Below are effective electron mass, minimum direct gap and mean nearest-neighbour distance of 12 crystals of four elements. All values were calculated in VASP with PBE.

| crystal | structure | electron mass (mₑ) | minimum direct gap (eV) | mean nearest-neighbour distance (Å) |
|---|---|---|---|---|
| Cd4Pb2TeS5 | P3m1 | 0.259 | 1.1 | 2.67 |
| Ba2Li2AsP | Pmm2 | 0.151 | 0.6 | 2.85 |
| MgZn4Te4Se | Imm2 | 0.099 | 1.2 | 2.65 |
| Sr3Ti2SnO9 | P-3m1 | 1.242 | 2.6 | 2.14 |
| Na3TaH6O7 | R3 | 0.539 | 4.6 | 1.47 |
| BeCdHgTe3 | P3m1 | 0.047 | 0.4 | 2.66 |
| Ca2InAgO4 | P4/mmm | 0.340 | 1.7 | 2.18 |
| ZrTi2GeO8 | P2 | 1.086 | 2.7 | 1.94 |
| Ba4Zr3SnO12 | P4/mmm | 0.580 | 2.8 | 2.27 |
| Na2Bi2SO3 | Imm2 | 0.569 | 1.6 | 2.36 |
| LiAgGeO3 | Pmm2 | 0.413 | 1.1 | 1.87 |
| ZrSiSn2O8 | C2/m | 0.304 | 2.1 | 1.92 |

On the whole, the minimum direct gap is smaller where the mean nearest-neighbour distance is larger. Compared with LiAgGeO3, Ba4Zr3SnO12 has the larger mean nearest-neighbour distance (2.27 Å against 1.87 Å), yet its minimum direct gap of 2.8 eV is larger than the 1.1 eV of LiAgGeO3. Ba2Li2AsP has the largest mean nearest-neighbour distance (2.85 Å), Na3TaH6O7 the smallest mean nearest-neighbour distance (1.47 Å).